Below are net spin moment per atom and band gap of 9 crystals that contain caesium. The values come from HSE06 calculations run in the unnamed plane-wave code. Structures were relaxed beforehand with PBE. Mean atomic mass is not a calculated result. It follows from the formula.

| crystal | structure | net moment per atom (μB) | band gap (eV) | mean atomic mass (u) |
|---|---|---|---|---|
| Cs3FeF6 | Fm-3m | 0.500 | 5.17 | 57 |
| Cs2CdMoF6 | Fm-3m | 0.217 | 0.00 | 59 |
| Cs2HgMoF6 | Fm-3m | 0.200 | 0.00 | 68 |
| Cs2ZnMoF6 | Fm-3m | 0.202 | 0.00 | 54 |
| CsVAs2Te7 | C2 | 0.182 | 0.62 | 112 |
| Cs2LiMoF6 | Fm-3m | 0.300 | 4.50 | 48 |
| Cs2TlMoF6 | Fm-3m | 0.300 | 3.70 | 68 |
| CsMnAs2Te7 | C2 | 0.276 | 0.00 | 112 |
| Cs2NaMoF6 | Fm-3m | 0.300 | 4.53 | 50 |

At the top of the net spin moment per atom range is Cs3FeF6 with 0.500 μB. At the bottom is CsVAs2Te7 with 0.182 μB. The table shows a tendency for band gap to follow net spin moment per atom. Crystals with a larger net spin moment per atom mostly have a larger band gap. Cs2CdMoF6 and CsVAs2Te7 break the pattern. Net spin moment per atom: 0.217 μB for Cs2CdMoF6, 0.182 μB for CsVAs2Te7. Band gap: 0.00 eV for Cs2CdMoF6, 0.62 eV for CsVAs2Te7, so the band gap of Cs2CdMoF6 is smaller. No monotonic trend in net spin moment per atom down the group: Cs2ZnMoF6 0.202 μB, Cs2CdMoF6 0.217 μB, Cs2HgMoF6 0.200 μB.